Table of formation energy, density and mean nearest-neighbour distance for crystals of space group R3m

The table lists the formation energy, density and mean nearest-neighbour distance of 10 crystals of space group R3m, calculated with PBE in VASP 6.6.1. The column for mean atomic mass is derived from the formula alone. Volumes from PBE tend to be slightly above measured ones, which makes the densities slightly too low.

```
crystal      formation energy (eV/atom)  mean atomic mass (u)  density (g/cm³)  mean nearest-neighbour distance (Å)
Li2Cd4AgAu                        −0.23                 96.05              8.4                                2.862
V3IrO6                            −1.56                 44.10              3.5                                1.763
HgPb4Te4Se                        −0.33                161.88              8.0                                3.108
GaPd5Pb                           −0.29                115.57             11.4                                2.652
AlInAsP                           −0.35                 61.92              4.1                                2.453
AlIn3Sb2As2                       −0.17                 95.60              5.1                                2.675
MgSe                              −1.26                 51.64              3.2                                2.594
CoNiSi2Bi2                         0.18                 98.63              8.6                                2.486
KLaTeS                            −1.68                 84.42              4.1                                3.123
Pt3Sn2TeS                         −0.28                140.33             10.4                                2.517
```

The density ranges from 3.2 g/cm³ for MgSe to 11.4 g/cm³ for GaPd5Pb. Where the density is higher, the mean atomic mass is mostly higher as well. Compare GaPd5Pb and HgPb4Te4Se: the density is 11.4 g/cm³ against 8.0 g/cm³, the mean atomic mass 115.57 u against 161.88 u, so GaPd5Pb combines a higher density with a mean atomic mass that is lower. HgPb4Te4Se is less dense than GaPd5Pb although its atoms are heavier, because they take up more room: 33.396 Å³ per atom against 16.800 Å³. Density is mean atomic mass divided by volume per atom, so this accounts for the difference.